Band gaps across a set of crystals of space group R-3c

In this section we turn to 9 crystals of space group R-3c, whose band gaps were calculated with SCAN using GPAW and are set out in the table below. Before these calculations were made, the structures had been relaxed with a different method, PBEsol. The mean atomic mass in the table is not a result of the calculations but follows directly from the chemical formula.

| crystal | mean atomic mass (u) | band gap (eV) |
|---|---|---|
| In2O3 | 55.53 | 1.688 |
| Al5Ir | 54.52 | 0.000 |
| InF3 | 42.95 | 4.960 |
| YGaO3 | 41.33 | 4.743 |
| Ga2O3 | 37.49 | 3.320 |
| YAlO3 | 32.78 | 5.712 |
| GaF3 | 31.68 | 5.750 |
| AlF3 | 20.99 | 8.809 |
| CaCO3 | 20.02 | 5.751 |

The mean atomic mass and the band gap tend to run in opposite directions: where the mean atomic mass is higher, the band gap is mostly smaller. Compare InF3 and Ga2O3. Although the mean atomic mass of InF3 is higher (42.95 u against 37.49 u), its band gap (4.960 eV) is larger than the 3.320 eV of Ga2O3. Grouping the crystals shows a mean band gap of 6.506 eV for the 3 that contain fluorine, set against 3.536 eV for all the others.